**Table of mean nearest-neighbour distance and minimum direct gap for crystals that contain rubidium**

This exercise uses calculated data for 8 crystals that contain rubidium. The table gives mean nearest-neighbour distance and minimum direct gap, obtained with revTPSS in VASP. The mean atomic masses require no calculation. They are taken from the formulas.

| crystal | structure | mean nearest-neighbour distance (Å) | minimum direct gap (eV) | mean atomic mass (u) |
|---|---|---|---|---|
| RbLiSO | P3m1 | 2.127 | 1.18 | 35.1 |
| Rb3NbO8 | I-42m | 1.893 | 2.96 | 39.8 |
| Rb2CdSe2O6 | R-3m | 2.014 | 4.15 | 48.8 |
| Rb2Li2Br2O | I4/mmm | 2.596 | 2.28 | 51.5 |
| Rb2TaNbO6 | Fm-3m | 2.193 | 1.75 | 54.1 |
| RbBr | rock salt | 3.503 | 4.68 | 82.7 |
| Cs2Rb2Br2O | I4/mmm | 2.985 | 0.73 | 87.5 |
| RbMgBi | P4/nmm | 3.268 | 0.53 | 106.3 |

Next we compare the mean nearest-neighbour distance with the mean atomic mass. Crystals with a larger mean nearest-neighbour distance mostly have a higher mean atomic mass as well. RbLiSO and Rb3NbO8 run against this tendency. Although RbLiSO has the larger mean nearest-neighbour distance (2.127 Å, compared with 1.893 Å for Rb3NbO8), its mean atomic mass of 35.1 u is lower than the 39.8 u of Rb3NbO8.